Calculations with r2SCAN in the unnamed code gave the mean nearest-neighbour distance, magnetocrystalline anisotropy energy and maximum atomic spin moment of 6 crystals that contain palladium, which are collected in this table.

| crystal | structure | mean nearest-neighbour distance (Å) | magnetic anisotropy, positive for an easy axis (meV/atom) | max. spin moment of an atom (μB) |
|---|---|---|---|---|
| CrPdPt2 | P4/mmm | 2.751 | -0.6508 | 3.241 |
| Cr2Pd5Pt | I4/mmm | 2.750 | 0.2137 | 3.398 |
| CrPd3 | Cu3Au type | 2.751 | 0.0000 | 3.441 |
| FeNiPd2 | P4/mmm | 2.637 | 0.0106 | 3.487 |
| Mn4Co3Pd | P4/mmm | 2.504 | 0.0313 | 3.681 |
| MnInPd2 | Heusler | 2.761 | 0.0000 | 4.304 |

In most cases, a larger mean nearest-neighbour distance went with a lower magnetocrystalline anisotropy energy. One counterexample was MnInPd2, whose mean nearest-neighbour distance of 2.761 Å was larger than that of CrPdPt2, at 2.751 Å. Its magnetocrystalline anisotropy energy, 0.0000 meV/atom, was nevertheless higher than the -0.6508 meV/atom found for CrPdPt2. Although CrPdPt2 and Cr2Pd5Pt were almost equal in mean nearest-neighbour distance (2.751 Å and 2.750 Å), their magnetocrystalline anisotropy energy was not: -0.6508 meV/atom for CrPdPt2 and 0.2137 meV/atom for Cr2Pd5Pt.